The following table summarizes the Poisson's ratio and minimum direct gap of 20 crystals that contain cadmium, as calculated with CP2K 2026.2 at the LDA level.

```
crystal            structure  Poisson's ratio  minimum direct gap (eV)
CdSiAs2                I-42d           0.2884                      0.7
CdSnP2                 I-42d           0.2894                      0.5
Al2Cd2Se5              P-3m1           0.3010                      0.3
CsCdCl3     cubic perovskite           0.3044                      2.1
CdH2O2                 P-3m1           0.3134                      1.9
Zn2CdTe3                P3m1           0.3159                      0.9
ZnCdSe2                 P3m1           0.3433                      0.6
ZnCdSeS                 Pmm2           0.3436                      0.8
CdZnS2                  P3m1           0.3455                      1.2
CdTe                     R3m           0.3504                      0.7
Ga2CdS4               spinel           0.3515                      1.5
CdTe                wurtzite           0.3518                      0.7
ZnCd2S3                 Imm2           0.3525                      1.1
ZnCd2S3                 P3m1           0.3563                      1.0
ZnCd4Se2S3              Imm2           0.3568                      0.6
Cd3SeS2                I-4m2           0.3694                      0.6
CdS              zinc blende           0.3704                      0.9
Cd3HgS4                P-43m           0.3740                      0.5
Cd2HgS3                 P3m1           0.3757                      0.2
CdSnO2                  I4mm           0.3830                      0.9
```

The lowest Poisson's ratio is obtained for CdSiAs2, with 0.2884, and the highest for CdSnO2, with 0.3830. No clear relation between the Poisson's ratio and the minimum direct gap is apparent in this table. A similar Poisson's ratio does not imply a similar minimum direct gap, as shown by CdH2O2 (0.3134, 1.9 eV) and Zn2CdTe3 (0.3159, 0.9 eV).